### Computed volume per atom, minimum optical phonon frequency and Fermi velocity for crystals that contain hafnium

This memo reports the volume per atom, minimum optical phonon frequency and Fermi velocity of 10 crystals that contain hafnium. All values were calculated with r2SCAN using VASP 6.6.1.

```json
[
  {"crystal": "HfAu2 (I4/mmm)", "volume per atom (Å³)": 18.3, "min. optical phonon at Γ (cm⁻¹)": 93, "mean Fermi velocity (×10⁵ m/s)": 3.3},
  {"crystal": "HfAl (WC type)", "volume per atom (Å³)": 19.4, "min. optical phonon at Γ (cm⁻¹)": 159, "mean Fermi velocity (×10⁵ m/s)": 4.1},
  {"crystal": "HfPd2 (I4/mmm)", "volume per atom (Å³)": 16.8, "min. optical phonon at Γ (cm⁻¹)": 133, "mean Fermi velocity (×10⁵ m/s)": 4.4},
  {"crystal": "HfRh3 (Cu3Au type)", "volume per atom (Å³)": 15.0, "min. optical phonon at Γ (cm⁻¹)": 133, "mean Fermi velocity (×10⁵ m/s)": 4.7},
  {"crystal": "HfW (Cmmm)", "volume per atom (Å³)": 18.2, "min. optical phonon at Γ (cm⁻¹)": 89, "mean Fermi velocity (×10⁵ m/s)": 5.2},
  {"crystal": "Hf2Au (I4/mmm)", "volume per atom (Å³)": 20.2, "min. optical phonon at Γ (cm⁻¹)": 80, "mean Fermi velocity (×10⁵ m/s)": 5.5},
  {"crystal": "HfBe2 (P6/mmm)", "volume per atom (Å³)": 13.0, "min. optical phonon at Γ (cm⁻¹)": 376, "mean Fermi velocity (×10⁵ m/s)": 5.6},
  {"crystal": "Hf2CN (P-3m1)", "volume per atom (Å³)": 12.0, "min. optical phonon at Γ (cm⁻¹)": 135, "mean Fermi velocity (×10⁵ m/s)": 5.9},
  {"crystal": "HfGeN2 (P4/mmm)", "volume per atom (Å³)": 11.7, "min. optical phonon at Γ (cm⁻¹)": -212, "mean Fermi velocity (×10⁵ m/s)": 7.4},
  {"crystal": "Hf2CN (P4/mmm)", "volume per atom (Å³)": 11.9, "min. optical phonon at Γ (cm⁻¹)": 157, "mean Fermi velocity (×10⁵ m/s)": 9.7}
]
```

Comparing minimum optical phonon frequency with volume per atom across the table does not reveal a consistent trend. For clarity, imaginary phonon frequencies are listed in the table as negative numbers. Any such entry indicates that the structure is unstable in this form.